Calculations with PBE in the unnamed code supply the mean nearest-neighbour distance and density of 12 crystals of space group Pm that contain silicon, which the following table sets side by side.

| crystal | mean nearest-neighbour distance (Å) | density (g/cm³) |
|---|---|---|
| Si3Ge3N8 | 1.7724 | 4.221 |
| ZrHfSiGeO8 | 1.7985 | 5.950 |
| Si7SnC8 | 1.9037 | 3.825 |
| Si3GeSnC3 | 1.9923 | 4.437 |
| Si3Ge2SnC2 | 2.0884 | 4.754 |
| Co8Si3Ge | 2.3180 | 7.991 |
| Ni5Pd2IrSi8 | 2.3350 | 7.218 |
| ZrTiV2Co4Si4 | 2.3705 | 6.274 |
| NiPd2Pt5Si8 | 2.4177 | 10.234 |
| Pt5RuSi5Ge | 2.4536 | 12.034 |
| Pd8Si7Ge | 2.4649 | 7.631 |
| ZrTi3W4Si8 | 2.5258 | 8.298 |

No crystal here has a mean nearest-neighbour distance above that of ZrTi3W4Si8, 2.5258 Å, and none falls below that of Si3Ge3N8, 1.7724 Å. Crystals with a higher density mostly have a larger mean nearest-neighbour distance as well.

The trend does not hold for ZrHfSiGeO8 and Si3GeSnC3. The density of ZrHfSiGeO8 (5.950 g/cm³) exceeds that of Si3GeSnC3 (4.437 g/cm³), while the mean nearest-neighbour distance of ZrHfSiGeO8 (1.7985 Å) is smaller than the 1.9923 Å of Si3GeSnC3. A further counterexample comes from Co8Si3Ge and ZrTiV2Co4Si4. Co8Si3Ge carries the higher density (7.991 g/cm³ against 6.274 g/cm³), and still its mean nearest-neighbour distance comes out smaller, at 2.3180 Å compared with 2.3705 Å for ZrTiV2Co4Si4. Because PBE usually gives slightly larger volumes than measured, its densities run slightly too low.